Here we summarize PBEsol calculations in Quantum ESPRESSO of the density of states near the Fermi level, Fermi velocity and volume per atom for 9 crystals of space group P3m1. Only the mean atomic mass is not a calculated result. It is obtained from the chemical formula.

<table>
<tr><th>crystal</th><th>DOS within 0.2 eV of the Fermi level (states/eV per atom)</th><th>mean Fermi velocity (×10⁵ m/s)</th><th>mean atomic mass (u)</th><th>volume per atom (Å³)</th></tr>
<tr><td>AlMoN2</td><td>0.73</td><td>2.39</td><td>37.74</td><td>11.05</td></tr>
<tr><td>CoCuRu</td><td>1.23</td><td>2.93</td><td>74.52</td><td>11.92</td></tr>
<tr><td>Cu2RhIr</td><td>0.94</td><td>3.67</td><td>105.56</td><td>12.80</td></tr>
<tr><td>CuHgO2</td><td>0.79</td><td>1.93</td><td>74.03</td><td>13.62</td></tr>
<tr><td>TiMoSi</td><td>0.62</td><td>3.14</td><td>57.30</td><td>15.54</td></tr>
<tr><td>CoHgSeO</td><td>0.78</td><td>3.65</td><td>88.62</td><td>17.08</td></tr>
<tr><td>GaSiPbH</td><td>0.15</td><td>6.40</td><td>76.50</td><td>17.78</td></tr>
<tr><td>Pb2PH</td><td>0.26</td><td>6.14</td><td>111.60</td><td>22.77</td></tr>
<tr><td>InAuSb2</td><td>0.53</td><td>6.57</td><td>138.83</td><td>31.00</td></tr>
</table>

The volume per atom and the Fermi velocity tend to move in the same direction here, so crystals with a larger volume per atom generally have a higher Fermi velocity. Compare CuHgO2 and CoCuRu. The volume per atom is larger for CuHgO2 (13.62 Å³ against 11.92 Å³), but the Fermi velocity of CuHgO2 is lower (1.93 ×10⁵ m/s against 2.93 ×10⁵ m/s), contrary to the trend. The 3 crystals that contain copper have a mean volume per atom of 12.78 Å³, and the others one of 19.20 Å³.